This table contains 14 crystals with the rock-salt structure. Their lattice parameter a and bulk modulus were computed in SIESTA 5.4.2 with PBE.

```json
[
  {"crystal": "LuBi", "a (Å)": 6.230, "bulk modulus (GPa)": 58.00},
  {"crystal": "SiSn", "a (Å)": 5.682, "bulk modulus (GPa)": 64.19},
  {"crystal": "ScP", "a (Å)": 5.315, "bulk modulus (GPa)": 98.25},
  {"crystal": "AuS", "a (Å)": 5.264, "bulk modulus (GPa)": 99.34},
  {"crystal": "SrO", "a (Å)": 5.188, "bulk modulus (GPa)": 93.83},
  {"crystal": "LiCl", "a (Å)": 5.175, "bulk modulus (GPa)": 32.52},
  {"crystal": "NbP", "a (Å)": 5.083, "bulk modulus (GPa)": 168.64},
  {"crystal": "YN", "a (Å)": 4.910, "bulk modulus (GPa)": 157.51},
  {"crystal": "CaO", "a (Å)": 4.835, "bulk modulus (GPa)": 109.77},
  {"crystal": "HfC", "a (Å)": 4.658, "bulk modulus (GPa)": 241.05},
  {"crystal": "NbC", "a (Å)": 4.491, "bulk modulus (GPa)": 303.69},
  {"crystal": "NbN", "a (Å)": 4.430, "bulk modulus (GPa)": 308.95},
  {"crystal": "TiN", "a (Å)": 4.255, "bulk modulus (GPa)": 276.63},
  {"crystal": "CuO", "a (Å)": 4.247, "bulk modulus (GPa)": 177.00}
]
```

A tendency is seen for the lattice parameter a to fall as the bulk modulus rises: a higher bulk modulus mostly goes with a smaller lattice parameter a. An exception is found in ScP and LiCl: the bulk modulus of ScP is higher (98.25 GPa against 32.52 GPa), yet its lattice parameter a is larger (5.315 Å against 5.175 Å).